This table covers 12 antimony-doped crystals. It shows the distance to the site's neighbours and change in volume per atom of each. The values were computed with HSE06, using VASP.

```
crystal,crystal structure,defect,mean distance to neighbours (Å),change in volume (%)
PbSe2,I4/mcm,"Sb-doped, cell of 24 atoms",3.07,-1.242
Mg8SiGe3,Pm-3m,"Sb-doped, cell of 24 atoms",2.92,2.145
Cu2HgSiTe4,I-42m,"Sb-doped, cell of 40 atoms",2.83,2.125
Mg2AlAgTe4,I-42m,"Sb-doped, cell of 40 atoms",2.78,0.121
AlAgS2,I-42d,"Sb-doped, cell of 32 atoms",2.66,2.385
Mg2Si2AsP3,C2,"Sb-doped, cell of 64 atoms",2.63,0.767
CdGeAs2,I-42d,"Sb-doped, cell of 40 atoms",2.63,2.109
Ga2CuAgTe2Se2,C2,"Sb-doped, cell of 40 atoms",2.62,0.152
AlP,zinc blende,"Sb-doped, cell of 54 atoms",2.56,1.377
MgSiP2,I-42d,"Sb-doped, cell of 64 atoms",2.52,1.153
Cu3PS4,Pmn2_1,"Sb-doped, cell of 64 atoms",2.35,1.508
InGaZnO4,R3m,"Sb-doped, cell of 28 atoms",2.27,1.838
```

No clear link between the distance to the site's neighbours and the change in volume per atom appears in this table. Of all crystals here, Sb-doped AlAgS2 has the largest change in volume per atom. Its value is 2.385 %. The smallest change in volume per atom is that of Sb-doped PbSe2, at -1.242 %. Sb-doped AlAgS2 has a distance to the site's neighbours of 2.66 Å, and Sb-doped Mg2Si2AsP3 one of 2.63 Å. These are nearly equal. The change in volume per atom is 2.385 % for Sb-doped AlAgS2 but 0.767 % for Sb-doped Mg2Si2AsP3.